**Table of electron affinity and ionisation energy for films that contain phosphorus**

Here we give the electron affinity and ionisation energy of 7 films that contain phosphorus. The values come from PBEsol calculations in VASP.

| crystal | crystal structure | film | electron affinity (eV) | ionisation energy (eV) |
|---|---|---|---|---|
| Al4GaSb4P(11-20) | R3m | 6.4 Å | 4.97 | 4.99 |
| In3SbP2(100) | I-4m2 | 6.5 Å | 4.63 | 4.70 |
| Al2AsP(11-20) | R3m | 11.8 Å | 4.51 | 5.50 |
| Ga5Sb2As2P(11-20) | R3m | 8.2 Å | 4.08 | 4.82 |
| GaInP2(11-20) | P3m1 | 4.0 Å | 3.84 | 5.69 |
| AlInAsP(11-20) | P3m1 | 4.1 Å | 3.75 | 5.62 |
| LiZnPS4(100) | I-4 | 14.3 Å | 3.73 | 6.26 |

The electron affinity ranges from 3.73 eV for LiZnPS4(100) to 4.97 eV for Al4GaSb4P(11-20). Crystals with a higher ionisation energy mostly have a smaller electron affinity. There are exceptions. Compare Al4GaSb4P(11-20) and In3SbP2(100): ionisation energy 4.99 eV and 4.70 eV, electron affinity 4.97 eV and 4.63 eV. Here the crystal with the higher ionisation energy has the larger electron affinity, against the trend. Split the table in two. The 3 crystals that contain antimony have a mean electron affinity of 4.56 eV. The remaining ones average 3.96 eV.